## Electron affinity and minimum direct gap across films with (110) faces

The table lists 10 films with (110) faces with their electron affinity and minimum direct gap. All values come from PBE+D4 calculations run in CP2K. Before these calculations, the crystal structures had been relaxed. The method for that was PBE.

```
crystal         crystal structure    film  electron affinity (eV)  minimum direct gap (eV)
AlN(110)                rock salt  10.1 Å                    3.58                    1.087
ZnO(110)              zinc blende   9.8 Å                    4.86                    1.165
InAs(110)             zinc blende   4.4 Å                    3.63                    1.591
AlAs(110)             zinc blende  22.3 Å                    4.38                    1.591
BaO(110)                rock salt   7.9 Å                    1.07                    1.814
CuInS2(110)                 I-42d   5.9 Å                    4.25                    0.937
InN(110)              zinc blende   7.1 Å                    4.66                    0.685
NaC(110)                 I4_1/acd  12.0 Å                    1.65                    3.322
InCuSe2(110)                I-42d   6.2 Å                    4.28                    0.964
BaSrCl2F2(110)               Imma   6.5 Å                    1.49                    5.039
```

The electron affinity and the minimum direct gap tend to go opposite ways. A larger electron affinity usually comes with a smaller minimum direct gap. There can be exceptions. ZnO(110) and CuInS2(110) break the pattern. The electron affinity of ZnO(110) is larger: 4.86 eV against 4.25 eV. But its minimum direct gap is larger: 1.165 eV against 0.937 eV. BaSrCl2F2(110) has the largest minimum direct gap here, 5.039 eV. InN(110) has the smallest, 0.685 eV.